Calculated with HSE06 in the unnamed plane-wave code, the distance to the site's neighbours, change in volume per atom and density of states near the Fermi level of 17 point defects in crystals that contain vanadium are set out below.

| crystal | crystal structure | defect | mean distance to neighbours (Å) | change in volume (%) | DOS within 0.4 eV of the Fermi level (states/eV per atom) |
|---|---|---|---|---|---|
| TaV2 | cubic Laves | 25% Sc | 3.0534 | 3.7 | 0.99 |
| V3Sn | Pm-3n | 16.7% Mo | 2.8617 | 1.5 | 0.70 |
| V3Pd | Pm-3n | Ti-doped, cell of 32 atoms | 2.7982 | 0.7 | 0.84 |
| V3Pt | Pm-3n | W-doped, cell of 32 atoms | 2.7937 | 0.7 | 0.78 |
| VRu | CsCl type | Nb-doped, cell of 32 atoms | 2.7804 | 1.9 | 0.73 |
| V3Ge | Pm-3n | W-doped, cell of 32 atoms | 2.7624 | 0.7 | 0.84 |
| V | bcc | Bi-doped, cell of 32 atoms | 2.7546 | 2.5 | 0.98 |
| VIr | P4/mmm | Nb-doped, cell of 32 atoms | 2.7515 | 1.2 | 0.71 |
| V3Ni | Pm-3n | Mo-doped, cell of 32 atoms | 2.7062 | 0.7 | 0.84 |
| VIr3 | Cu3Au type | Ru-doped, cell of 32 atoms | 2.6674 | −0.1 | 0.36 |
| V3Ir | Pm-3n | 25% Pt | 2.6636 | 0.5 | 0.57 |
| V5S4 | I4/m | I-doped, cell of 27 atoms | 2.6511 | 2.8 | 0.41 |
| V3Si | Pm-3n | As-doped, cell of 32 atoms | 2.6322 | 0.2 | 0.90 |
| V3Co | Pm-3n | Pt-doped, cell of 32 atoms | 2.6294 | 1.6 | 0.63 |
| VMo4Si2Ge | I4/mcm | Zn-doped, cell of 32 atoms | 2.6149 | 0.0 | 0.43 |
| VO2 | P4_2/mnm | S-doped, cell of 24 atoms | 2.3983 | 14.4 | 0.00 |
| VB2 | P6/mmm | Al-doped, cell of 24 atoms | 1.9274 | 5.6 | 0.29 |

- The distance to the site's neighbours ranges from 1.9274 Å for Al-doped VB2 to 3.0534 Å for TaV2 with 25% Sc.
- The distances to the site's neighbours and densities of states near the Fermi level broadly rise together: crystals with a larger distance to the site's neighbours mostly show a higher density of states near the Fermi level.
- V3Sn with 16.7% Mo is an exception: its distance to the site's neighbours is larger than that of As-doped V3Si (2.8617 Å against 2.6322 Å), yet its density of states near the Fermi level is lower (0.70 states/eV per atom against 0.90 states/eV per atom).
- With distances to the site's neighbours of 2.7062 Å and 2.6674 Å, Mo-doped V3Ni and Ru-doped VIr3 are hardly distinguishable by distance to the site's neighbours, yet the density of states near the Fermi level is 0.84 states/eV per atom for the one and 0.36 states/eV per atom for the other.